The table lists product of resistivity and mean free path and Debye temperature for 10 crystals of space group I4/mmm, calculated with PBEsol in VASP.

| crystal | resistivity × mean free path (×10⁻¹⁶ Ω m²) | elastic Debye temperature (K) |
|---|---|---|
| Al3Ag | 6.740 | 307.1 |
| Zr2VN3 | 8.100 | 672.5 |
| V3Pd2 | 9.476 | 369.5 |
| Ti3Pd2 | 10.247 | 349.8 |
| YOs2Si2 | 11.211 | 379.1 |
| ZrFe2Si2 | 11.248 | 535.9 |
| YCo2Si2 | 13.864 | 552.9 |
| YNi2P2 | 15.158 | 524.1 |
| YAu2 | 15.422 | 220.4 |
| BaFe2As2 | 22.785 | 322.1 |

Debye temperature: maximum 672.5 K (Zr2VN3), minimum 220.4 K (YAu2). The data show no clear dependence of Debye temperature on product of resistivity and mean free path.